In the table, 12 films that contain lead appear with their density of states near the Fermi level and mean nearest-neighbour distance. Each value was calculated with PBE in VASP.

| crystal | crystal structure | film | DOS within 0.2 eV of the Fermi level (states/eV per atom) | mean nearest-neighbour distance (Å) |
|---|---|---|---|---|
| BaPb(010) | Cmcm | 6.5 Å | 0.280 | 3.441 |
| Si2Pb(11-20) | P3m1 | 6.3 Å | 0.319 | 2.528 |
| LiPb(110) | CsCl type | 12.4 Å | 0.356 | 3.067 |
| GeSn2Pb(11-20) | P3m1 | 9.2 Å | 0.376 | 2.763 |
| MgPb(110) | P4/mmm | 10.4 Å | 0.493 | 3.235 |
| Pt2Ge3Pb(100) | – | 12 Å, Pb at the surface | 0.532 | 2.555 |
| Mg4CdPb(110) | – | 10 Å, Cd at the surface | 0.539 | 2.940 |
| InPb(11-20) | R-3m | 14.0 Å | 0.539 | 3.320 |
| PbBi2Sb(11-20) | – | 9 Å, Pb at the surface | 0.629 | 3.052 |
| Ni2PbSb3(100) | – | 10 Å, Pb at the surface | 0.639 | 2.516 |
| GaIr2Pb(11-20) | P-6m2 | 7.9 Å | 0.862 | 2.554 |
| KPb2(110) | – | 11 Å, Pb at the surface | 1.382 | 3.279 |

The highest density of states near the Fermi level in the table belonged to KPb2(110), at 1.382 states/eV per atom, while BaPb(010) had the lowest density of states near the Fermi level, at 0.280 states/eV per atom. We found no clear connection between mean nearest-neighbour distance and density of states near the Fermi level among these crystals. With a mean nearest-neighbour distance of 2.528 Å, Si2Pb(11-20) was close to GaIr2Pb(11-20) at 2.554 Å. Their densities of states near the Fermi level, however, were clearly apart, at 0.319 states/eV per atom and 0.862 states/eV per atom.